**Volume per atom and shear modulus for a set of crystals that contain aluminium**

This table holds the volume per atom and shear modulus that I calculated for 13 crystals that contain aluminium. The calculations were done with LDA in GPAW.

```
crystal       structure  volume per atom (Å³)  shear modulus (GPa)
AlTlAsP            P3m1                  24.1                   31
Al2Si2TeS          P2/m                  23.5                   19
LiAlSn     half-Heusler                  21.0                   35
AlAs               Pa-3                  20.5                   45
AlGa2P3            P3m1                  20.1                   51
Al2CuAgS4           I-4                  18.8                   30
LiAlSi     half-Heusler                  16.7                   57
Al3Ru4Si          Im-3m                  12.6                  128
AlFe2Sn         Heusler                  12.6                  103
ScAlBi2O6            R3                  11.9                   65
Al4Co3Os          Im-3m                  11.7                  138
AlInCu2O4          C2/m                  11.4                   56
AlInO3              R3c                   9.9                  108
```

In most cases a larger volume per atom goes along with a lower shear modulus. This does not hold for Al3Ru4Si and AlInCu2O4. Although Al3Ru4Si has the larger volume per atom (12.6 Å³ against 11.4 Å³), its shear modulus of 128 GPa is higher than that of AlInCu2O4, 56 GPa. Likewise, LiAlSn does not follow the tendency when compared with Al2CuAgS4. With 21.0 Å³ it has the larger volume per atom (against 18.8 Å³ for Al2CuAgS4), while its shear modulus is higher than that of Al2CuAgS4, at 35 GPa versus 30 GPa. With volumes per atom of 11.9 Å³ and 11.7 Å³, ScAlBi2O6 and Al4Co3Os are nearly alike in this respect, but not in shear modulus, which is 65 GPa and 138 GPa. The highest shear modulus in the table belongs to Al4Co3Os (138 GPa), the lowest to Al2Si2TeS (19 GPa).